**Crystals that contain oxygen: effective electron mass and effective hole mass**

This memo covers 6 crystals that contain oxygen. For each, effective electron mass and effective hole mass were calculated with PW91, using Quantum ESPRESSO 7.5. The input structures had already been relaxed using PBEsol.

| crystal | structure | electron mass (mₑ) | hole mass (mₑ) |
|---|---|---|---|
| La2SO2 | P-3m1 | 0.974 | 1.6 |
| TiGeO4 | Cmmm | 0.562 | 1.7 |
| AlBiO3 | R3c | 0.416 | 1.5 |
| SiGeO4 | Cmmm | 0.351 | 1.3 |
| PbZrO3 | P4mm | 0.334 | 0.6 |
| GeSnO4 | Cmmm | 0.188 | 1.4 |

TiGeO4 has the largest effective hole mass in the table, at 1.7 mₑ. PbZrO3 has the smallest, at 0.6 mₑ. The trend is positive. Crystals whose effective hole mass is larger usually show a larger effective electron mass. An exception: TiGeO4 has a larger effective hole mass than La2SO2 (1.7 mₑ, 1.6 mₑ), but a smaller effective electron mass (0.562 mₑ, 0.974 mₑ).